The table contains 15 point defects in crystals that contain sulfur together with their distance to the site's neighbours and change in volume per atom, which were calculated with PBEsol in VASP.

| crystal | crystal structure | defect | mean distance to neighbours (Å) | change in volume (%) |
|---|---|---|---|---|
| Cd5HgTe3S3 | P3m1 | I-doped, cell of 36 atoms | 3.021 | 1.00 |
| Rh3Bi2S2 | C2/m | 25% Sn | 2.812 | -1.31 |
| Cd2SeS | P4/mmm | 12.5% As | 2.801 | 0.73 |
| CdS | wurtzite | 5.56% Sb | 2.725 | 1.60 |
| Y2Se2S | P-6m2 | Br-doped, −1% biaxial strain in the (0001) plane, cell of 35 atoms | 2.639 | -0.22 |
| Li3NbS4 | P-43m | Cl-doped, cell of 32 atoms | 2.626 | 0.08 |
| Zn3HgTe2S2 | P3m1 | 25% Cl | 2.524 | 3.74 |
| Mg2GaAgS4 | Pmn2_1 | Au-doped, cell of 32 atoms | 2.508 | -0.22 |
| Cd5Se2S3 | I-4m2 | 20% Ag | 2.500 | -2.46 |
| BaS2 | C2/c | Te-doped, cell of 24 atoms | 2.463 | 2.46 |
| Zn6TeSeS4 | P3m1 | 4.17% Al | 2.346 | 0.62 |
| Al2CdS4 | spinel | Zn-doped, cell of 28 atoms | 2.346 | -1.97 |
| MgCdS2 | P3m1 | Al-doped, cell of 36 atoms | 2.289 | -0.29 |
| LiCSN | P6_3mc | Zn-doped, cell of 32 atoms | 2.060 | 2.11 |
| CuCSN | R3m | 12.5% Co | 1.846 | -1.03 |

Within this set of crystals, change in volume per atom and distance to the site's neighbours showed no clear connection.